Crystals of space group R-3m that contain nickel: calculated mean nearest-neighbour distance and formation energy

The values below are mean nearest-neighbour distance and formation energy of 15 crystals of space group R-3m that contain nickel, computed with PBEsol as implemented in VASP.

<table>
<tr><th>crystal</th><th>mean nearest-neighbour distance (Å)</th><th>formation energy (eV/atom)</th></tr>
<tr><td>Ni3Ag2</td><td>2.513</td><td>0.20</td></tr>
<tr><td>Ga2NiPt4Re</td><td>2.559</td><td>−0.09</td></tr>
<tr><td>Al2Ni2Ag</td><td>2.486</td><td>−0.14</td></tr>
<tr><td>Nb7Ni6</td><td>2.539</td><td>−0.24</td></tr>
<tr><td>Fe2Ni3</td><td>2.457</td><td>0.00</td></tr>
<tr><td>NiPtSi4</td><td>2.364</td><td>−0.45</td></tr>
<tr><td>InNi</td><td>2.650</td><td>0.07</td></tr>
<tr><td>NiRu3Si8</td><td>2.391</td><td>−0.37</td></tr>
<tr><td>NiHgO2</td><td>2.137</td><td>−0.64</td></tr>
<tr><td>NiAgO2</td><td>1.969</td><td>−0.65</td></tr>
<tr><td>Fe2NiPt</td><td>2.515</td><td>0.02</td></tr>
<tr><td>Li4Fe3NiO8</td><td>1.962</td><td>−1.58</td></tr>
<tr><td>Nb2NiRuSi2</td><td>2.464</td><td>−0.15</td></tr>
<tr><td>TaCo2Ni</td><td>2.460</td><td>−0.33</td></tr>
<tr><td>Ni4PtSi10</td><td>2.333</td><td>−0.44</td></tr>
</table>

Crystals with a higher formation energy mostly have a larger mean nearest-neighbour distance as well, though not without exception. Compare Fe2Ni3 and Nb7Ni6: the formation energy is 0.00 eV/atom for Fe2Ni3 and −0.24 eV/atom for Nb7Ni6, yet the mean nearest-neighbour distance of Fe2Ni3, 2.457 Å, is smaller than that of Nb7Ni6, 2.539 Å.